### The density of states near the Fermi level and net spin moment per atom of crystals of three elements

Using VASP 6.6.1 with r2SCAN+rVV10, the density of states near the Fermi level and net spin moment per atom were calculated for 16 crystals of three elements, and the table below gives the values. Prior to the calculations reported here, each structure was relaxed with PBEsol.

| crystal | structure | DOS within 0.2 eV of the Fermi level (states/eV per atom) | net moment per atom (μB) |
|---|---|---|---|
| Mn2AlCu | Pmmm | 0.61 | 1.61 |
| FeCoNi2 | R3m | 0.91 | 1.57 |
| Fe2AsCl | P-6m2 | 1.19 | 1.40 |
| Co4NiRu5 | P4/mmm | 1.09 | 1.28 |
| FeNi2Pt | Pmmm | 0.77 | 1.22 |
| FeNi2Au | Pmma | 0.68 | 1.18 |
| GdYSi4 | I-4m2 | 0.39 | 1.16 |
| FeNi2Pt | R-3m | 0.97 | 1.15 |
| MnPdSi | P-62m | 0.52 | 1.00 |
| AlCo2Ni | Pmmm | 0.80 | 0.90 |
| HfCrN2 | P-6m2 | 0.31 | 0.54 |
| CrWN2 | P-6m2 | 0.63 | 0.43 |
| ZnCo2As | Heusler | 0.38 | 0.41 |
| La2CoO4 | I4/mmm | 0.17 | 0.32 |
| RuWO5 | I4mm | 0.36 | 0.21 |
| Mn2AlB2 | Cmmm | 0.31 | 0.18 |

In most cases, a crystal with a larger net spin moment per atom also has a higher density of states near the Fermi level. An exception to the tendency is found in Mn2AlCu and FeNi2Pt (R-3m), where the net spin moment per atom is larger for Mn2AlCu (1.61 μB versus 1.15 μB) while the density of states near the Fermi level of Mn2AlCu is lower (0.61 states/eV per atom versus 0.97 states/eV per atom). Close in net spin moment per atom (1.16 μB and 1.15 μB), the crystals GdYSi4 and FeNi2Pt (R-3m) are far apart in density of states near the Fermi level, at 0.39 states/eV per atom and 0.97 states/eV per atom.